Comparing lattice parameter c, band gap and mean nearest-neighbour distance across crystals of space group C2 that contain sulfur

The table gives calculated values for 12 crystals of space group C2 that contain sulfur. It shows the lattice parameter c, band gap and mean nearest-neighbour distance. We used HSE06 in the unnamed code for all of them.

```
crystal         c (Å)  band gap (eV)  mean nearest-neighbour distance (Å)
Sc2BiSbS4      6.3465           0.00                                 2.59
Li2In4Bi2Se3S  6.2475           0.00                                 2.60
Li2In4Bi2SeS3  6.1783           0.00                                 2.57
La2TaNbS8      6.1781           1.29                                 2.45
Ga2Cu2Te3S     5.8765           1.44                                 2.43
Ga2CuAgTe2S2   5.7854           1.37                                 2.44
Li2Ga2Se3S     5.7642           3.37                                 2.38
In2Cu2Se3S     5.7577           0.95                                 2.42
GaAg2BSe2S2    5.6308           2.31                                 2.18
In2Cu2SeS3     5.6197           1.18                                 2.39
Ga2Cu2TeS3     5.5706           1.81                                 2.35
Ga2Cu2SeS3     5.4479           1.94                                 2.32
```

In most cases, a larger mean nearest-neighbour distance goes with a larger lattice parameter c. There may be exceptions. Ga2Cu2TeS3 does not fit the trend when compared with GaAg2BSe2S2. It has the larger mean nearest-neighbour distance of the two (2.35 Å and 2.18 Å). However, its lattice parameter c is smaller (5.5706 Å and 5.6308 Å).